Using PySCF at the HSE06 level, the minimum direct gaps were computed for 11 crystals that contain germanium, and the table below reports them. Structural relaxation was carried out earlier with rev-vdW-DF2, and the relaxed structures served as input for these calculations. No calculation is needed for the mean atomic mass, since it follows from the formula alone.

| crystal | mean atomic mass (u) | minimum direct gap (eV) |
|---|---|---|
| Ge2Sn2TeSe3 (Pm) | 93.4 | 0.979 |
| Ge2SnTeSe2 (P3m1) | 91.6 | 0.538 |
| GeSnSeS (Pmc2_1) | 75.6 | 1.596 |
| GeSnO2 (P4mm) | 55.8 | 2.656 |
| Ge4Se3S (Pm) | 69.9 | 1.573 |
| Zn2GeSe3 (P3m1) | 73.4 | 1.853 |
| GeSe (P6_3mc) | 75.8 | 0.324 |
| GeSnSeS (Pm) | 75.6 | 1.294 |
| GeSiC2 (P-6m2) | 31.2 | 2.129 |
| GeSnS2 (Cmc2_1) | 63.9 | 1.541 |
| Ge3SnSe4 (Pm) | 81.6 | 1.306 |

Of the crystals in the table, GeSnO2 has the largest minimum direct gap, at 2.656 eV, and GeSe the smallest minimum direct gap, at 0.324 eV. For most pairs of crystals in the table, the one whose minimum direct gap is larger has the lower mean atomic mass. One exception is Ge2Sn2TeSe3 compared with GeSe. Although the minimum direct gap of Ge2Sn2TeSe3 is larger, at 0.979 eV against 0.324 eV, its mean atomic mass of 93.4 u is higher than the 75.8 u of GeSe.